### Young's modulus, Poisson's ratio, mean nearest-neighbour distance and Debye temperature of crystals of space group P4/mmm

This table covers Young's modulus, Poisson's ratio, mean nearest-neighbour distance and Debye temperature for 7 crystals of space group P4/mmm. The numbers come from calculations. They were run in SevenNet with SevenNet-l3i5.

```
crystal,Young's modulus (GPa),Poisson's ratio,mean nearest-neighbour distance (Å),elastic Debye temperature (K)
Ti3NbN4,312.18,0.3243,2.12,681.99
K2TaSbO6,274.55,0.2163,2.17,602.99
NiIr,268.34,0.3283,2.60,354.92
RbLiTa2O6,257.60,0.2747,2.17,534.26
HfCrN2,201.32,0.3605,2.19,412.44
HfFe2W,118.33,0.3968,2.63,244.39
LiZnCu2,81.42,0.3426,2.62,309.37
```

The top value of the mean nearest-neighbour distance belongs to HfFe2W: 2.63 Å. The bottom value belongs to Ti3NbN4: 2.12 Å. The Debye temperature tends to go against the mean nearest-neighbour distance. Crystals whose mean nearest-neighbour distance is larger mostly have a Debye temperature that is lower. Compare K2TaSbO6 with HfCrN2. The mean nearest-neighbour distance is almost equal, 2.17 Å against 2.19 Å. The Debye temperature is not: 602.99 K against 412.44 K.